For 17 crystals that contain silicon, the longitudinal speed of sound, Debye temperature, Young's modulus and maximum zone-centre phonon frequency without LO shift given below were computed with LAMMPS at the rigid-ion Morse level.

| crystal | structure | longitudinal speed of sound (km/s) | elastic Debye temperature (K) | Young's modulus (GPa) | max. phonon at Γ, no LO shift (cm⁻¹) |
|---|---|---|---|---|---|
| TiSiO4 | P-3m1 | 8.926 | 526.9 | 96 | 1112.82 |
| SiGeO4 | F-43m | 8.587 | 518.3 | 111 | 1111.52 |
| ZrSiO4 | F-43m | 7.914 | 343.6 | 51 | 1073.17 |
| SiO2 | P3_221 | 5.934 | 550.4 | 90 | 1052.15 |
| BaSi3GeO9 | P-6c2 | 7.108 | 542.2 | 150 | 1037.77 |
| ZrSi2O6 | C2/c | 7.892 | 633.7 | 179 | 1031.75 |
| SnSiO4 | P6_3mc | 7.058 | 359.5 | 65 | 1030.52 |
| TiSiO4 | Fmmm | 8.327 | 431.6 | 64 | 1024.90 |
| TiSiO4 | P-42_1m | 10.350 | 907.5 | 351 | 961.53 |
| TiSiO4 | Cmmm | 10.311 | 879.5 | 333 | 953.17 |
| Ti2SiGeO8 | C2/m | 9.784 | 852.0 | 355 | 941.77 |
| MgZnSiO4 | I2_12_12_1 | 6.942 | 474.6 | 105 | 901.18 |
| Mg4SiGeO8 | F-43m | 8.729 | 740.6 | 229 | 895.46 |
| Mg4SiSnO8 | F-43m | 7.429 | 566.6 | 153 | 893.98 |
| Mg2SiGeO6 | C2/m | 8.153 | 641.5 | 193 | 877.18 |
| Zn2SiSnO6 | P2_1/c | 7.169 | 611.8 | 254 | 859.98 |
| SiSn3O8 | C2 | 6.452 | 474.5 | 164 | 843.81 |

Of all entries, Ti2SiGeO8 shows the highest Young's modulus, 355 GPa, whereas the Young's modulus of ZrSiO4, 51 GPa, is the lowest. Crystals with a higher Debye temperature tend to have a higher Young's modulus. One departure from the trend concerns SiO2 and SiSn3O8: the Debye temperature of SiO2 is higher (550.4 K versus 474.5 K), yet its Young's modulus (90 GPa) is lower than that of SiSn3O8 (164 GPa). The mean Young's modulus is 240 GPa for the 5 crystals that contain titanium and 145 GPa for all others.